# Calculated substitution energy, change in volume per atom and density of states near the Fermi level for a set of point defects in crystals that contain indium

The table below lists the substitution energy, change in volume per atom and density of states near the Fermi level of 6 point defects in crystals that contain indium. All values were calculated with LDA in the unnamed plane-wave code.

| crystal | crystal structure | defect | substitution energy (eV) | change in volume (%) | DOS within 0.4 eV of the Fermi level (states/eV per atom) |
|---|---|---|---|---|---|
| Al2InBSb4 | R3m | Si-doped, cell of 32 atoms | -1.4 | 2.280 | 0.12 |
| In | fcc | Hg-doped, cell of 27 atoms | 0.0 | -0.380 | 0.44 |
| Nb3In | Pm-3n | Pb-doped, cell of 32 atoms | 0.3 | 0.362 | 1.27 |
| In2Au | antifluorite | Li-doped, cell of 24 atoms | 0.6 | -0.652 | 0.31 |
| GaInSbAs | R3m | Ge-doped, cell of 28 atoms | 0.9 | 0.855 | 0.17 |
| YIn3N4 | Pm-3m | Si-doped, cell of 32 atoms | 4.7 | 4.804 | 0.15 |

The density of states near the Fermi level ranges from 0.12 states/eV per atom for Si-doped Al2InBSb4 to 1.27 states/eV per atom for Pb-doped Nb3In. Crystals with a larger change in volume per atom generally have a lower density of states near the Fermi level, although the relation is not strict. One deviation concerns Pb-doped Nb3In and Li-doped In2Au. The change in volume per atom is larger for Pb-doped Nb3In, at 0.362 % against -0.652 %, but the density of states near the Fermi level of Pb-doped Nb3In, 1.27 states/eV per atom, is higher than that of Li-doped In2Au, 0.31 states/eV per atom.